For 11 films that contain aluminium, minimum direct gap and electron affinity were calculated with LDA using the unnamed plane-wave code. The results are given below.

```
crystal	crystal structure	film	minimum direct gap (eV)	electron affinity (eV)
Al2GaP3(11-20)	P3m1	5.8 Å	0.5	5.37
AlAgTe2(110)	I-42d	6.6 Å	0.6	4.99
Al2GaInN4(100)	I-4	11.3 Å	0.5	4.67
AlInP2(11-20)	R3m	9.9 Å	1.3	4.65
Al4C3(11-20)	R-3m	5.0 Å	0.4	4.61
AlGaBiAs(11-20)	R3m	8.4 Å	0.7	4.11
GaAlP2(11-20)	P3m1	7.6 Å	1.8	4.10
AlAs(10-10)	wurtzite	10.4 Å	1.6	4.05
Al2InBSb4(11-20)	R3m	4.2 Å	1.3	4.00
Al2Ga2As3P(11-20)	R3m	3.9 Å	1.9	3.98
AlN(110)	zinc blende	13.8 Å	2.8	3.15
```

In general, where the electron affinity is larger, the minimum direct gap is smaller. The tendency does not hold for AlAgTe2(110) compared with Al4C3(11-20). Although the electron affinity of AlAgTe2(110) is larger (4.99 eV against 4.61 eV), its minimum direct gap, 0.6 eV, is larger than the 0.4 eV of Al4C3(11-20). Of all entries, Al2GaP3(11-20) has the largest electron affinity, 5.37 eV, and AlN(110) the smallest, 3.15 eV. A close match in electron affinity between AlGaBiAs(11-20) and GaAlP2(11-20) (4.11 eV, 4.10 eV) is accompanied by a clear difference in minimum direct gap (0.7 eV, 1.8 eV).